### Calculated band gap, lattice parameter c and mean nearest-neighbour distance for crystals of space group P6_222

For 7 crystals of space group P6_222 we calculated band gap, lattice parameter c and mean nearest-neighbour distance with optB86b-vdW, using VASP, and collected the results in the table.

| crystal | band gap (eV) | c (Å) | mean nearest-neighbour distance (Å) |
|---|---|---|---|
| ZnS | 1.48 | 8.69 | 2.379 |
| MoGe2 | 0.00 | 6.81 | 2.665 |
| SnO2 | 1.87 | 6.65 | 1.944 |
| CrSi2 | 0.36 | 6.35 | 2.469 |
| TiO2 | 3.33 | 6.31 | 1.818 |
| GeO2 | 2.80 | 6.01 | 1.769 |
| SiO2 | 5.52 | 5.57 | 1.619 |

- In most pairs, the crystal with the larger mean nearest-neighbour distance has the smaller band gap.
- An exception appears with TiO2 (mean nearest-neighbour distance 1.818 Å, band gap 3.33 eV) and GeO2 (mean nearest-neighbour distance 1.769 Å, band gap 2.80 eV): the crystal with the larger mean nearest-neighbour distance, TiO2, has the larger band gap.
- Replacing one element by its heavier group neighbours, as in SiO2 1.619 Å, GeO2 1.769 Å, SnO2 1.944 Å, increases the mean nearest-neighbour distance each time.